Each row of the table is one of 12 point defects in crystals that contain arsenic. The change in volume per atom and distance to the site's neighbours are given for each. The calculations used PBEsol and were run in the unnamed plane-wave code.

| crystal | crystal structure | defect | change in volume (%) | mean distance to neighbours (Å) |
|---|---|---|---|---|
| Al6SbAs5 | P3m1 | Si-doped, cell of 48 atoms | -0.465 | 2.426 |
| GaAs | Cmc2_1 | C-doped, +1% biaxial strain in the (10-10) plane, cell of 32 atoms | -2.469 | 2.037 |
| CuGe2As3 | Cc | Al-doped, cell of 36 atoms | -0.267 | 2.455 |
| SrCuAs | P6_3/mmc | Pd-doped, cell of 24 atoms | 0.919 | 2.494 |
| Ga6Sb2As3P | Cm | 8.33% S | 0.271 | 2.689 |
| Ga3AsP2 | Cmc2_1 | Cd-doped, cell of 24 atoms | 1.527 | 2.503 |
| Ga2SbAs | R3m | Ge-doped, cell of 28 atoms | -0.233 | 2.453 |
| Ga2In6As7P | Pm | Ge-doped, cell of 32 atoms | -0.052 | 2.594 |
| FeAsS | P2_1/c | 8.33% Sn | 1.487 | 2.490 |
| Ba7Ga4As9 | Pmmn | Ge-doped, cell of 40 atoms | 0.066 | 2.468 |
| Al2GaAs2P | Cm | 25% Te | 3.117 | 2.697 |
| Al2AsP | P3m1 | Ge-doped, cell of 48 atoms | 0.221 | 2.467 |

Which crystal has the largest change in volume per atom? It is Al2GaAs2P with 25% Te, at 3.117 %. The smallest belongs to C-doped GaAs, at -2.469 %. The change in volume per atom and the distance to the site's neighbours tend to rise together in this table. A crystal with a larger change in volume per atom will most often have a larger distance to the site's neighbours. A few may break the pattern. Here is a case that breaks the rule. FeAsS with 8.33% Sn has a change in volume per atom of 1.487 %, Ge-doped Ga2In6As7P one of -0.052 %. So the change in volume per atom is larger for FeAsS with 8.33% Sn. Its distance to the site's neighbours is 2.490 Å, though, and that is smaller than 2.594 Å for Ge-doped Ga2In6As7P. A further case is Cd-doped Ga3AsP2 versus Ga6Sb2As3P with 8.33% S. Cd-doped Ga3AsP2 has the larger change in volume per atom, 1.527 % compared with 0.271 %. Even so, its distance to the site's neighbours is smaller. It comes to 2.503 Å, while Ga6Sb2As3P with 8.33% S has 2.689 Å.